**Crystals that contain antimony, calculated band gaps**

The table lists the band gaps of 7 crystals that contain antimony, calculated with PBE+D4 in CP2K. The formula alone determines the mean atomic mass given in the table.

```
crystal  structure  band gap (eV)  mean atomic mass (u)
B4SbP3       P-43m          0.944                 32.24
SbPO4       P2_1/m          3.737                 36.12
AgSb2       P2_1/c          0.286                117.13
LaSb     rock salt          0.000                130.34
Sb2Se3        C2/m          0.000                 96.09
GaInSb2      P-4m2          0.000                107.02
B2SbAs         R3m          0.740                 54.58
```

The tendency is clear but not strict: a higher mean atomic mass usually means a smaller band gap. AgSb2 goes against this: its mean atomic mass is higher than that of Sb2Se3 (117.13 u against 96.09 u), yet its band gap is larger (0.286 eV against 0.000 eV).